# Films with (001) faces that contain cobalt and their calculated maximum atomic spin moment and density of states near the Fermi level

Below are calculated values of the maximum atomic spin moment and density of states near the Fermi level for 6 films with (001) faces that contain cobalt, obtained with vdW-DF-cx in SIESTA. Each structure was first relaxed with PBEsol, and these calculations started from the result.

| crystal | crystal structure | film | max. spin moment of an atom (μB) | DOS within 0.2 eV of the Fermi level (states/eV per atom) |
|---|---|---|---|---|
| FeCo3(001) | – | 8 Å, Fe at the surface | 2.71 | 1.1 |
| Co3Cu(001) | – | 8 Å, Cu at the surface | 1.67 | 1.1 |
| FeCo2(001) | Cmcm | 10.2 Å | 2.70 | 1.1 |
| Co(001) | fcc | 15.6 Å | 1.81 | 1.2 |
| AlCo3(001) | – | 8 Å, Al at the surface | 1.48 | 1.2 |
| MnCo3(001) | – | 8 Å, Mn at the surface | 2.88 | 1.4 |

We see no clear connection between the density of states near the Fermi level and the maximum atomic spin moment among these crystals. Across the table, the maximum atomic spin moment ranges from 1.48 μB for AlCo3(001) to 2.88 μB for MnCo3(001).